# Calculated longitudinal speed of sound, maximum zone-centre phonon frequency without LO shift and bulk modulus of crystals that contain oxygen

For this part of the work we calculated the longitudinal speed of sound, maximum zone-centre phonon frequency without LO shift and bulk modulus of 19 crystals that contain oxygen, using MACE-MPA-0 as implemented in MACE, and the results are collected in the table below.

```
crystal,structure,longitudinal speed of sound (km/s),"max. phonon at Γ, no LO shift (cm⁻¹)",bulk modulus (GPa)
CuBiO2,Pnma,3.49,419.37,78.5
Ba2ZnHgO4,P2,3.68,570.68,63.9
SnSiO4,C222_1,3.75,990.04,19.2
La5AlO9,R3,4.60,632.48,103.1
CaMgPt3O8,R3m,4.69,588.81,118.6
CdCu2SnO4,C2/m,4.74,586.16,93.4
LuInCu2O4,P-3m1,4.91,671.70,117.3
InCuO2,R-3m,5.00,580.79,108.8
KScHf2O6,C2/m,5.24,744.45,92.7
Hf2Si2SO7,Cm,5.57,961.99,111.5
Li16Ta2P8O,R-3,5.57,430.17,47.8
CaSnSO2,P4/mmm,5.65,653.29,76.6
NaTe2O6,Fd-3m,5.89,515.52,82.8
Mg3Hf4SnO12,Im-3,6.44,732.91,185.8
YGaO3,R32,6.55,600.95,158.0
BaSrHfTiO6,F-43m,6.65,780.25,165.8
NbRuO4,Cmmm,6.78,608.43,203.0
Zr2HfNbO8,P2/m,7.17,638.41,248.5
ZnCdSi4O10,Amm2,7.63,909.59,167.8
```

- Among these crystals, ZnCdSi4O10 has the highest longitudinal speed of sound, at 7.63 km/s, while CuBiO2 has the lowest, at 3.49 km/s.
- In most cases, the crystals whose longitudinal speed of sound is higher are also those whose bulk modulus is higher.
- Against this trend, CaSnSO2 combines a higher longitudinal speed of sound than CaMgPt3O8 (5.65 km/s versus 4.69 km/s) with a bulk modulus that is lower (76.6 GPa versus 118.6 GPa).
- With a longitudinal speed of sound of 5.57 km/s against 4.60 km/s for La5AlO9, Li16Ta2P8O too has the higher longitudinal speed of sound of its pair, and yet its bulk modulus, at 47.8 GPa, is lower than the 103.1 GPa found for La5AlO9.
- If we group together the 4 crystals that contain copper, their mean longitudinal speed of sound comes to 4.54 km/s, while the other crystals average 5.72 km/s.